For 9 crystals of space group R3m that contain sulfur, we calculate the band gaps with r2SCAN+rVV10, running the calculations in VASP, and collect the results in the table below. The structures come from an earlier relaxation with PBEsol. Unlike the other columns, the mean atomic mass needs no calculation beyond the formula itself.

| crystal | mean atomic mass (u) | band gap (eV) |
|---|---|---|
| Cd2TeS | 96.1 | 0.438 |
| Hg2TeS | 140.2 | 0.000 |
| Cd4HgS5 | 81.1 | 0.963 |
| MgZn2S3 | 41.9 | 2.970 |
| Zn2TeS | 72.6 | 0.757 |
| Mg2TeS | 52.1 | 1.983 |
| Zn3HgPbS5 | 76.4 | 0.801 |
| MgZnSeS | 50.2 | 2.262 |
| GaCuTeS | 73.2 | 0.238 |

The band gap ranges from 0.000 eV for Hg2TeS up to 2.970 eV for MgZn2S3. Where the mean atomic mass is higher, the band gap tends to be smaller. With a mean atomic mass of 81.1 u, Cd4HgS5 outranks Zn2TeS at 72.6 u. Its band gap, however, comes out larger: 0.963 eV for Cd4HgS5 against 0.757 eV for Zn2TeS. Split the table in two: 3 crystals contain magnesium and average a band gap of 2.405 eV, and the remaining ones average 0.533 eV.